Computed electronic permittivity, mean nearest-neighbour distance and Poisson's ratio of crystals that contain strontium

Listed below are 9 crystals that contain strontium together with their electronic permittivity, mean nearest-neighbour distance and Poisson's ratio. The values come from PBEsol calculations performed in the unnamed code. These results do not indicate whether every crystal listed can be made. Some of them exist only on paper.

<table>
<tr><th>crystal</th><th>structure</th><th>electronic relative permittivity</th><th>mean nearest-neighbour distance (Å)</th><th>Poisson's ratio</th></tr>
<tr><td>Sr4Te3S</td><td>Pm-3m</td><td>5.910</td><td>3.2370</td><td>0.242</td></tr>
<tr><td>Sr2ClF3</td><td>R3m</td><td>2.446</td><td>2.4872</td><td>0.314</td></tr>
<tr><td>BaSr3CaO5</td><td>Cm</td><td>3.983</td><td>2.4592</td><td>0.258</td></tr>
<tr><td>BaSrCu2S2F2</td><td>P4mm</td><td>5.700</td><td>2.4291</td><td>0.293</td></tr>
<tr><td>Sr2ScNbO6</td><td>Fm-3m</td><td>4.960</td><td>2.1559</td><td>0.253</td></tr>
<tr><td>BaSrTi2O6</td><td>Fm-3m</td><td>6.520</td><td>2.1290</td><td>0.236</td></tr>
<tr><td>Sr4TiSnO8</td><td>C2/m</td><td>4.391</td><td>2.1046</td><td>0.280</td></tr>
<tr><td>SrTiO3</td><td>I4/mcm</td><td>6.325</td><td>2.0843</td><td>0.271</td></tr>
<tr><td>SrZnF4</td><td>Cmc2_1</td><td>2.435</td><td>2.0745</td><td>0.332</td></tr>
</table>

Among the crystals listed, BaSrTi2O6 has the highest electronic permittivity, at 6.520, while SrZnF4 has the lowest, at 2.435. Taken as a whole, the entries with a higher electronic permittivity show a lower Poisson's ratio in most cases. The trend does not hold for BaSrCu2S2F2 and BaSr3CaO5. Although the electronic permittivity of BaSrCu2S2F2 is higher (5.700 compared with 3.983), its Poisson's ratio of 0.293 is higher than the 0.258 of BaSr3CaO5. The 3 crystals that contain fluorine have a mean electronic permittivity of 3.527, compared with 5.348 for the others.